Crystals of space group Fm-3m: effective electron mass and mean nearest-neighbour distance

This table shows the effective electron mass and mean nearest-neighbour distance of 8 crystals of space group Fm-3m. None of the values is measured: all were calculated in VASP with PBEsol.

```
crystal	electron mass (mₑ)	mean nearest-neighbour distance (Å)
Cs2RbAsBr6	0.5	2.976
K3LaCl6	0.5	3.004
SrZr2PbO6	0.4	2.241
Cs2CdPbCl6	0.3	2.866
Rb2AgBiCl6	0.4	2.856
K3InCl6	0.5	2.803
Sr2YSbO6	0.4	2.187
Ca2OsH6	0.7	1.901
```

For these crystals the mean nearest-neighbour distance does not follow the effective electron mass in any clear way. Among the crystals in the table, K3LaCl6 has the largest mean nearest-neighbour distance (3.004 Å), and Ca2OsH6 has the smallest mean nearest-neighbour distance (1.901 Å).